### Crystals that contain sulfur: minimum direct gaps

For 12 crystals that contain sulfur, minimum direct gaps were calculated with DD-r2SCANH using VASP 6.6.1. The results are given below. Structures used here come from an earlier relaxation with r2SCAN. Mean atomic mass is given for reference and is fixed by the formula of each crystal.

```
crystal               minimum direct gap (eV)  mean atomic mass (u)
BeS (zinc blende)                        7.63                 20.54
SiS2 (I-42d)                             4.86                 30.74
MgZn2SeS2 (I-4m2)                        3.69                 49.69
AlCuSeS (I2_12_12_1)                     2.92                 50.39
ZrS2 (Fd-3m)                             1.44                 51.78
Zn2CdSeS2 (I-4m2)                        2.73                 64.38
In2S3 (I4_1md)                           3.71                 65.16
Sn2SeS3 (R-3m)                           1.87                 68.76
CdS (wurtzite)                           2.56                 72.23
InS (Pnnm)                               2.72                 73.44
AlAuSeS (I2_12_12_1)                     2.41                 83.75
InAuS2 (R-3m)                            2.27                 93.98
```

The minimum direct gap ranges from 1.44 eV for ZrS2 to 7.63 eV for BeS. Mean atomic mass and minimum direct gap tend to move in opposite directions here. Crystals with a higher mean atomic mass mostly show a smaller minimum direct gap. InS and ZrS2 do not follow this tendency. InS has the higher mean atomic mass (73.44 u against 51.78 u), but its minimum direct gap is larger (2.72 eV against 1.44 eV).